**Computed mean nearest-neighbour distances of crystals that contain strontium**

Calculations with PET-OMat-S+D3(BJ) in UPET 0.3.1 gave the mean nearest-neighbour distances shown here. The table contains 11 crystals that contain strontium. The mean atomic mass was taken from the formula, not from the calculations.

| crystal | structure | mean atomic mass (u) | mean nearest-neighbour distance (Å) |
|---|---|---|---|
| Sr2S3 | I4_1md | 54.28 | 2.6031 |
| Sr2TiO4 | I4/mmm | 41.01 | 2.1091 |
| Ba2SrZr2SnO9 | P3m1 | 53.83 | 2.2489 |
| SrSb2O6 | P-31m | 47.46 | 2.0737 |
| SrHf2PbO6 | Amm2 | 74.78 | 2.1610 |
| Sr3SiO | Imma | 61.39 | 2.6493 |
| SrCaTi2O6 | P4/mmm | 31.94 | 2.0974 |
| SrZrAl2O6 | P4/mmm | 32.88 | 1.9840 |
| Sr6AlInN6 | P-6 | 53.68 | 2.2337 |
| SrZrO3 | Imma | 45.37 | 2.1783 |
| LiSrH3 | cubic perovskite | 19.52 | 2.0208 |

In most cases, the crystal with the higher mean atomic mass also has the larger mean nearest-neighbour distance. Some pairs break this pattern. SrHf2PbO6 and Ba2SrZr2SnO9 go against this tendency. SrHf2PbO6 has the higher mean atomic mass of the two (74.78 u against 53.83 u). Yet its mean nearest-neighbour distance is smaller (2.1610 Å against 2.2489 Å).